Computed values of density of states near the Fermi level, surface energy and work function across films with (110) faces

This section reports calculated density of states near the Fermi level, surface energy and work function for 8 films with (110) faces. All values were obtained with PBEsol as implemented in SIESTA 5.4.2.

```
crystal       crystal structure    film  DOS within 0.2 eV of the Fermi level (states/eV per atom)  surface energy (J/m²)  work function (eV)
AgSe(110)           zinc blende   6.2 Å                                                       1.52                  0.406               5.861
MoB4(110)                  Immm  10.1 Å                                                       0.24                  2.509               5.024
V(110)                      bcc   6.3 Å                                                       1.57                  2.863               4.497
WSiGe(110)                 I4mm  11.5 Å                                                       0.60                  2.309               4.283
LiPd2Bi(110)             P4/mmm   7.2 Å                                                       0.56                  0.826               4.175
HfTiC2(110)              P4/mmm   8.9 Å                                                       0.17                  1.927               3.993
TiVSi4(110)                F222   4.0 Å                                                       0.72                  2.193               3.808
Lu2MgGa(110)            Heusler  10.0 Å                                                       0.63                  1.205               3.478
```

For the crystals listed, the work function gives no reliable indication of the surface energy. At the two ends of the range in surface energy are AgSe(110), with 0.406 J/m², and V(110), with 2.863 J/m².